Computed maximum gap near the Fermi level and maximum atomic spin moment for point defects in crystals that contain potassium

The following table gives the maximum gap near the Fermi level and maximum atomic spin moment for 6 point defects in crystals that contain potassium. Every entry is the result of a PBE0@PBE calculation performed with GPAW. Before these calculations, I relaxed the structures with a different method, r2SCAN.

| crystal | crystal structure | defect | max. gap near the Fermi level (eV) | max. spin moment of an atom (μB) |
|---|---|---|---|---|
| K2SeS2 | Cmc2_1 | P-doped, cell of 30 atoms | 2.20 | 0.20 |
| K2PtCl4 | P4/mmm | Sb-doped, cell of 28 atoms | 2.38 | 0.30 |
| KH | rock salt | H vacancy, cell of 31 atoms | 2.81 | 0.01 |
| KIF4 | I4/mcm | Te-doped, cell of 24 atoms | 3.18 | 0.39 |
| KNa4Cl5 | R-3m | Cd-doped, cell of 30 atoms | 3.80 | 0.25 |
| K3NbO8 | I-42m | N-doped, cell of 24 atoms | 3.98 | 0.25 |

Of the crystals in the table, N-doped K3NbO8 has the largest maximum gap near the Fermi level, 3.98 eV, and P-doped K2SeS2 the smallest, 2.20 eV. For these crystals, maximum atomic spin moment and maximum gap near the Fermi level seem to vary independently of one another.